**Crystals of two elements, densities of states near the Fermi level**

The numbers in this table are calculated, not measured: densities of states near the Fermi level for 9 crystals of two elements, from LDA runs in GPAW 26.7.0. All geometries had been relaxed with PBE before this step. Mean atomic mass comes straight from the formula, not from the calculations.

```
crystal  structure  DOS within 0.2 eV of the Fermi level (states/eV per atom)  mean atomic mass (u)
Ge2C         P-3m1                                                       0.25                 52.42
Ge3C          C2/m                                                       0.07                 57.48
Ti7Nb2       P-6m2                                                       1.32                 57.88
Co7W          Pmm2                                                       1.10                 74.55
In2O         Pn-3m                                                       0.59                 81.88
Ti3Pt        Pm-3n                                                       1.26                 84.67
PdTe     NiAs type                                                       0.50                117.01
Ta5As4        I4/m                                                       0.37                133.83
PtSn4         Ccce                                                       0.35                133.98
```

In this table, density of states near the Fermi level and mean atomic mass don't show any clear relation. The density of states near the Fermi level of Ti7Nb2 is highest in the table at 1.32 states/eV per atom, while that of Ge3C is lowest at 0.07 states/eV per atom.